Crystals of space group Pmmm: formation energy, longitudinal speed of sound and Debye temperature

UPET 0.3.1 calculations with PET-OMat-S give the formation energy, longitudinal speed of sound and Debye temperature listed here for 15 crystals of space group Pmmm.

<table>
<tr><th>crystal</th><th>formation energy (eV/atom)</th><th>longitudinal speed of sound (km/s)</th><th>elastic Debye temperature (K)</th></tr>
<tr><td>Ti8Si7Ge</td><td>-0.529</td><td>6.53</td><td>463.0</td></tr>
<tr><td>Ta2AlIr</td><td>-0.453</td><td>4.64</td><td>315.7</td></tr>
<tr><td>TiTaCoRu</td><td>-0.388</td><td>5.26</td><td>349.4</td></tr>
<tr><td>TiTaSi2</td><td>-0.379</td><td>5.65</td><td>400.6</td></tr>
<tr><td>Al4NiCu3</td><td>-0.307</td><td>5.41</td><td>325.0</td></tr>
<tr><td>NbV3Si4</td><td>-0.290</td><td>6.88</td><td>488.1</td></tr>
<tr><td>Ti2AlCu</td><td>-0.235</td><td>6.03</td><td>435.4</td></tr>
<tr><td>HfNbGa4</td><td>-0.198</td><td>4.42</td><td>311.5</td></tr>
<tr><td>VNi4Mo</td><td>-0.158</td><td>6.10</td><td>466.9</td></tr>
<tr><td>Rb3NaH4</td><td>-0.138</td><td>3.05</td><td>195.6</td></tr>
<tr><td>MnFe3Pd2Pt2</td><td>-0.127</td><td>3.96</td><td>289.1</td></tr>
<tr><td>MnFe2Ni5Ir4</td><td>-0.088</td><td>4.90</td><td>403.0</td></tr>
<tr><td>TiTaCu2</td><td>0.038</td><td>4.38</td><td>271.9</td></tr>
<tr><td>ErScC4</td><td>0.079</td><td>6.37</td><td>548.8</td></tr>
<tr><td>Cr3NiC4</td><td>0.307</td><td>8.25</td><td>697.9</td></tr>
</table>

The Debye temperature is highest for Cr3NiC4, at 697.9 K, and lowest for Rb3NaH4, at 195.6 K. Where the longitudinal speed of sound is higher, the Debye temperature is usually higher too. Al4NiCu3 does not fit this trend. Its longitudinal speed of sound is higher than that of MnFe2Ni5Ir4 (5.41 km/s against 4.90 km/s), yet its Debye temperature is lower (325.0 K against 403.0 K).